For 8 bismuth-doped crystals, VASP calculations at the HSE06 level give the maximum gap near the Fermi level and maximum atomic spin moment shown below. The structures used here were relaxed with PBE in advance.

```json
[
  {"crystal": "Zr3HfO8", "crystal structure": "Pmm2", "defect": "Bi-doped, cell of 24 atoms", "max. gap near the Fermi level (eV)": 3.7, "max. spin moment of an atom (μB)": 0.2},
  {"crystal": "Si2GeO6", "crystal structure": "C2", "defect": "Bi-doped, cell of 36 atoms", "max. gap near the Fermi level (eV)": 3.5, "max. spin moment of an atom (μB)": 0.2},
  {"crystal": "Si5GeN8", "crystal structure": "Pm", "defect": "Bi-doped, cell of 42 atoms", "max. gap near the Fermi level (eV)": 1.9, "max. spin moment of an atom (μB)": 0.2},
  {"crystal": "Cd3Te2Se", "crystal structure": "Imm2", "defect": "Bi-doped, cell of 30 atoms", "max. gap near the Fermi level (eV)": 0.4, "max. spin moment of an atom (μB)": 0.2},
  {"crystal": "Al2TeSe", "crystal structure": "–", "defect": "Bi-doped, sheet, cell of 48 atoms", "max. gap near the Fermi level (eV)": 1.4, "max. spin moment of an atom (μB)": 0.3},
  {"crystal": "Cd5HgTe4Se2", "crystal structure": "P3m1", "defect": "Bi-doped, cell of 36 atoms", "max. gap near the Fermi level (eV)": 0.3, "max. spin moment of an atom (μB)": 0.3},
  {"crystal": "MgTe", "crystal structure": "wurtzite", "defect": "Bi-doped, −0.5% biaxial strain in the (0001) plane, cell of 36 atoms", "max. gap near the Fermi level (eV)": 1.7, "max. spin moment of an atom (μB)": 0.3},
  {"crystal": "KMgF3", "crystal structure": "cubic perovskite", "defect": "Bi-doped, cell of 35 atoms", "max. gap near the Fermi level (eV)": 5.3, "max. spin moment of an atom (μB)": 0.5}
]
```

Maximum atomic spin moment and maximum gap near the Fermi level are not clearly related in these data. The largest maximum gap near the Fermi level belongs to Bi-doped KMgF3 (5.3 eV), the smallest to Bi-doped Cd5HgTe4Se2 (0.3 eV). The 4 crystals that contain tellurium have a mean maximum gap near the Fermi level of 0.9 eV. The others average 3.6 eV.